# Computed Debye temperature, volume per atom and Young's modulus across crystals of two elements

This table collects 8 crystals of two elements. Their Debye temperature, volume per atom and Young's modulus were calculated with the chgnet package at the CHGNet 0.3.0 level.

```
crystal  structure  elastic Debye temperature (K)  volume per atom (Å³)  Young's modulus (GPa)
SnSe     rock salt                             76                 27.84                      8
LaZn     CsCl type                            125                 26.52                     22
ZrZn     CsCl type                            146                 18.57                     26
YAs      rock salt                            187                 24.75                     40
WP         WC type                            228                 14.45                     95
Lu2O3          R-3                            359                 14.44                    162
WO3         P4/nmm                            473                 14.47                    207
Ga2O3          R-3                            492                 10.60                    162
```

As a rule of thumb for this set, the larger the volume per atom, the lower the Debye temperature, with some exceptions. The trend does not hold for YAs and ZrZn. YAs has a larger volume per atom than ZrZn (24.75 Å³ and 18.57 Å³). Its Debye temperature of 187 K is still higher than the 146 K of ZrZn. Similar volume per atom does not guarantee similar Debye temperature: WP has 14.45 Å³ and 228 K, while WO3 has 14.47 Å³ and 473 K.